## Record of bulk modulus, mean nearest-neighbour distance and density for crystals of three elements

The table below lists the bulk modulus, mean nearest-neighbour distance and density of 13 crystals of three elements, all calculated with PBE in VASP.

| crystal | structure | bulk modulus (GPa) | mean nearest-neighbour distance (Å) | density (g/cm³) |
|---|---|---|---|---|
| Sc3AlN4 | Pm-3m | 203 | 2.2181 | 4.1 |
| ZnCd3Se4 | P-43m | 48 | 2.5737 | 5.3 |
| BaMoO3 | cubic perovskite | 177 | 2.2044 | 6.9 |
| Ta3MoC4 | Pm-3m | 327 | 2.2266 | 12.9 |
| ScInN2 | R-3m | 179 | 2.2883 | 6.3 |
| Na6CdCl8 | Fm-3m | 20 | 2.7675 | 2.4 |
| AlNi3C | Pm-3m | 202 | 2.0427 | 6.7 |
| Al2InN3 | P3m1 | 163 | 1.9337 | 4.7 |
| CeZr3O8 | Pm-3m | 218 | 2.2416 | 6.4 |
| B4PN3 | Pm-3m | 263 | 1.9123 | 3.5 |
| Pb5SeS4 | Immm | 52 | 3.0016 | 7.5 |
| HfPtSi | half-Heusler | 163 | 2.6398 | 11.8 |
| Si6SnPb | P-42m | 66 | 2.4646 | 4.2 |

The highest bulk modulus in the table was found for Ta3MoC4, at 327 GPa. The lowest bulk modulus was that of Na6CdCl8, at 20 GPa. Crystals with a higher bulk modulus mostly had a smaller mean nearest-neighbour distance. Against this tendency, the mean nearest-neighbour distance of CeZr3O8 (2.2416 Å) was larger than that of Al2InN3 (1.9337 Å), even though CeZr3O8 had the higher bulk modulus (218 GPa against 163 GPa).